The table below holds calculated values of estimated Vickers hardness and elastic constant C33 for 8 crystals of space group I-4m2. All of them come from PET-OMat-S runs in UPET.

| crystal | estimated Vickers hardness (GPa) | C33 (GPa) |
|---|---|---|
| Si7Ge3 | 8.4 | 133.56 |
| Al2BAsP2 | 7.9 | 170.76 |
| Ga3SbP2 | 5.7 | 94.89 |
| Al3SbAs2 | 5.2 | 90.57 |
| AlIn2AsP2 | 5.0 | 88.51 |
| Ga3In2As4P | 4.9 | 85.48 |
| Al3Sb2As | 4.7 | 82.22 |
| Ga2InSbAs2 | 4.4 | 75.78 |

The elastic constant C33 peaks at 170.76 GPa for Al2BAsP2 and bottoms out at 75.78 GPa for Ga2InSbAs2. In most pairs of crystals, the one with the higher estimated Vickers hardness also has the higher elastic constant C33. Compare Si7Ge3 with Al2BAsP2: Si7Ge3 has the higher estimated Vickers hardness (8.4 GPa versus 7.9 GPa) but the lower elastic constant C33 (133.56 GPa versus 170.76 GPa). The 4 crystals that contain antimony have a mean elastic constant C33 of 85.86 GPa, the others one of 119.58 GPa.